Band gaps of crystals of space group P3m1

The table lists the band gaps of 6 crystals of space group P3m1, calculated with PW91 in VASP. All crystal structures were relaxed beforehand with PBE. The mean atomic mass is not a calculated result but follows directly from the chemical formula.

\begin{tabular}{lrr}
\hline
crystal & mean atomic mass (u) & band gap (eV) \\
\hline
Al3Ga2BAs6 & 57 & 0.000 \\
TiSnPb3C3 & 103 & 0.000 \\
SnPb2SeS2 & 113 & 0.184 \\
Zr2Si3C5 & 33 & 0.796 \\
Hf2Si3C5 & 50 & 1.029 \\
Ti2Si3C5 & 24 & 1.100 \\
\hline
\end{tabular}

For Ti2Si3C5 1.100 eV, Zr2Si3C5 0.796 eV, Hf2Si3C5 1.029 eV, the band gap does not vary monotonically with the position of the exchanged element in its group. A larger band gap is mostly accompanied by a lower mean atomic mass in this table. One deviation concerns SnPb2SeS2 and Al3Ga2BAs6: with 0.184 eV against 0.000 eV, SnPb2SeS2 has the larger band gap, yet its mean atomic mass, 113 u, is higher than the 57 u of Al3Ga2BAs6. Averaged over the 3 crystals that contain silicon, the band gap is 0.975 eV, while the other crystals give a mean of 0.061 eV.